For this exercise, the minimum direct gaps of 9 crystals that contain germanium were calculated with HSE06, using VASP, and collected in the table below. The structures used here had first been relaxed with a different method, PBEsol. The column for mean atomic mass did not come from the calculations. It was worked out from the formula.

| crystal | structure | mean atomic mass (u) | minimum direct gap (eV) |
|---|---|---|---|
| Si2GeN4 | Cc | 26.4 | 5.01 |
| Si3Ge3N8 | P-6 | 29.6 | 4.68 |
| TiGeO4 | P2_1/c | 30.7 | 3.22 |
| Ge3Sn3N8 | R-3m | 49.0 | 2.18 |
| SrGaGeH | P3m1 | 57.7 | 1.23 |
| Si2Ge3Sn | Imm2 | 65.5 | 1.21 |
| Si5GeP8 | Cc | 32.9 | 1.19 |
| Si3Ge7 | R3m | 59.3 | 1.11 |
| SiGe2Sn | P-4m2 | 73.0 | 0.70 |

The largest minimum direct gap in the table belonged to Si2GeN4, at 5.01 eV, while SiGe2Sn had the smallest minimum direct gap, at 0.70 eV. On the whole, the mean atomic mass was lower where the minimum direct gap was larger. One exception was SrGaGeH. Its minimum direct gap of 1.23 eV was larger than the 1.19 eV of Si5GeP8, but its mean atomic mass of 57.7 u was higher than the 32.9 u of Si5GeP8. Taking only the 3 crystals that contain nitrogen, we obtained a mean minimum direct gap of 3.96 eV, compared with 1.44 eV for all others. Nearly equal minimum direct gaps did not mean similar mean atomic masses: Si2Ge3Sn and Si5GeP8, at 1.21 eV and 1.19 eV, had mean atomic masses of 65.5 u and 32.9 u.